Table below has 16 films that contain oxygen. Columns: band gap, electron affinity and surface energy. All values calculated with PBEsol in VASP 6.6.1.

| crystal | crystal structure | film | band gap (eV) | electron affinity (eV) | surface energy (J/m²) |
|---|---|---|---|---|---|
| HfO2(001) | P4_2/mnm | 4.8 Å | 2.570 | 2.17 | 2.45 |
| HfSO(001) | P2_13 | 8.5 Å | 2.118 | 3.00 | 1.59 |
| ScAlCu2O4(010) | C2/m | 7.6 Å | 1.953 | 2.41 | 1.06 |
| MgZnCdO3(010) | Cm | 10.0 Å | 1.260 | 4.45 | 1.05 |
| LaTaO4(001) | P2_1/c | 11.5 Å | 3.855 | 1.84 | 0.95 |
| Li2GeO3(110) | Cmc2_1 | 9.5 Å | 3.491 | 2.52 | 0.91 |
| ScTaO4(100) | I-4m2 | 7.8 Å | 3.444 | 3.66 | 0.83 |
| Y2O3(010) | Pccn | 18.2 Å | 2.005 | 1.87 | 0.73 |
| MnO2(001) | Pnma | 4.6 Å | 0.497 | 5.92 | 0.72 |
| InCuO2(11-20) | R3m | 3.4 Å | 0.828 | 4.36 | 0.66 |
| MgAs2O6(100) | P4_2/mnm | 8.9 Å | 1.733 | 6.47 | 0.65 |
| Ag2O(111) | Pn-3m | 5.4 Å | 0.732 | 4.67 | 0.62 |
| SrO(001) | rock salt | 7.7 Å | 2.467 | 1.18 | 0.58 |
| LaTaSi2O8(100) | I-4m2 | 6.9 Å | 3.193 | 4.08 | 0.55 |
| Al2In2S5O(100) | C2 | 4.5 Å | 0.712 | 5.10 | 0.53 |
| Na2SO4(001) | Fddd | 9.3 Å | 4.836 | 2.14 | 0.32 |

No clear link between electron affinity and surface energy in this table. The surface energy of HfO2(001) is the highest here, 2.45 J/m². That of Na2SO4(001) is the lowest, 0.32 J/m².